For 6 crystals of space group P4mm that contain fluorine, the lattice parameters c were computed with PET-MAD-S 1.6+D3(BJ) in UPET 0.3.1, and the results appear in the table. The average atomic mass came from the formula alone, not from the calculations.

```
crystal         c (Å)  mean atomic mass (u)
SrCa2SnF8      9.3667                    37
Ca2CdSnF8      9.4597                    39
Ba2Cd2BiAsF2   9.7661                   103
Ca2SnPbF8      9.8515                    47
Sr2SnPbF8     10.0806                    54
Ba2SnPbF8     10.6164                    63
```

The largest lattice parameter c belonged to Ba2SnPbF8 (10.6164 Å), the smallest to SrCa2SnF8 (9.3667 Å). Crystals with a higher mean atomic mass mostly had a larger lattice parameter c as well. A counterexample came from Ba2Cd2BiAsF2 and Sr2SnPbF8: with 103 u the mean atomic mass of Ba2Cd2BiAsF2 was higher than the 54 u of Sr2SnPbF8, but its lattice parameter c of 9.7661 Å was smaller than 10.0806 Å.